# Formation energy and volume per atom of crystals that contain selenium

The table lists the formation energy and volume per atom of 7 crystals that contain selenium, calculated with PET-OMat-S+D3(BJ) in UPET. The mean atomic mass is not a calculated result. It follows directly from the chemical formula.

```
crystal,structure,formation energy (eV/atom),mean atomic mass (u),volume per atom (Å³)
Bi4Se5S,C2/m,-0.4116,126,27.8
Sb2SeSI2,Pmc2_1,-0.5084,101,29.9
Zn2CdTe2Se,P3m1,-0.4129,96,28.3
Cd8Te7Se,Pmm2,-0.3733,117,33.9
GaAgSeS,I2_12_12_1,-0.4841,72,22.8
HfTiSe2S2,P3m1,-1.3708,75,21.3
Ga4Te2SeS,P3m1,-0.4242,81,26.4
```

Cd8Te7Se has the largest volume per atom in the table (33.9 Å³). The smallest volume per atom is found for HfTiSe2S2 (21.3 Å³). As a rule, a higher mean atomic mass goes with a larger volume per atom, though not in every case. Bi4Se5S and Sb2SeSI2 run against this tendency. Although the mean atomic mass of Bi4Se5S is higher, 126 u as against 101 u, its volume per atom (27.8 Å³) is smaller than that of Sb2SeSI2 (29.9 Å³). The mean volume per atom is 29.5 Å³ for the 3 crystals that contain tellurium and 25.4 Å³ for all others.